# Results for crystals that contain aluminium: density of states near the Fermi level, formation energy and mean nearest-neighbour distance

Listed below are 15 crystals that contain aluminium with their density of states near the Fermi level, formation energy and mean nearest-neighbour distance. All values were computed with r2SCAN using the unnamed plane-wave code.

| crystal | structure | DOS within 0.2 eV of the Fermi level (states/eV per atom) | formation energy (eV/atom) | mean nearest-neighbour distance (Å) |
|---|---|---|---|---|
| AlRu7 | Fm-3m | 1.12 | 0.02 | 2.68 |
| AlMo3 | Immm | 0.71 | −0.11 | 2.65 |
| Al3Mo4 | P6/mmm | 0.55 | −0.16 | 2.55 |
| NbAlMo | P3m1 | 0.45 | −0.21 | 2.73 |
| Nb6AlSnC2 | Fm-3m | 1.43 | −0.22 | 2.34 |
| Th3Al2 | P4/mbm | 1.11 | −0.26 | 3.03 |
| Ti2AlMo | Heusler | 0.66 | −0.36 | 2.74 |
| Al2CoNi5 | I4/mmm | 0.64 | −0.37 | 2.49 |
| AlNi | R-3m | 0.38 | −0.40 | 2.49 |
| NbAlCuRh | P4mm | 0.59 | −0.49 | 2.60 |
| Sc2Al4FeGe2 | I4/mmm | 0.41 | −0.53 | 2.56 |
| TiAlMoC | P6_3mc | 0.43 | −0.59 | 2.27 |
| Hf5Al2C3 | R-3m | 0.24 | −0.88 | 2.40 |
| ThAlRh | P-62m | 0.60 | −0.95 | 2.80 |
| BaAl2SnO6 | P4/mmm | 0.07 | −2.44 | 2.00 |

Of all entries, Nb6AlSnC2 has the highest density of states near the Fermi level, at 1.43 states/eV per atom. BaAl2SnO6 has the lowest, at 0.07 states/eV per atom. Crystals with a higher formation energy tend to have a higher density of states near the Fermi level as well. AlNi and ThAlRh depart from this. AlNi has the higher formation energy (−0.40 eV/atom against −0.95 eV/atom), yet its density of states near the Fermi level is lower (0.38 states/eV per atom against 0.60 states/eV per atom). Another case concerns Al3Mo4 and Ti2AlMo. The formation energy is higher for Al3Mo4 (−0.16 eV/atom versus −0.36 eV/atom), and yet the density of states near the Fermi level of Al3Mo4 (0.55 states/eV per atom) is lower than that of Ti2AlMo (0.66 states/eV per atom).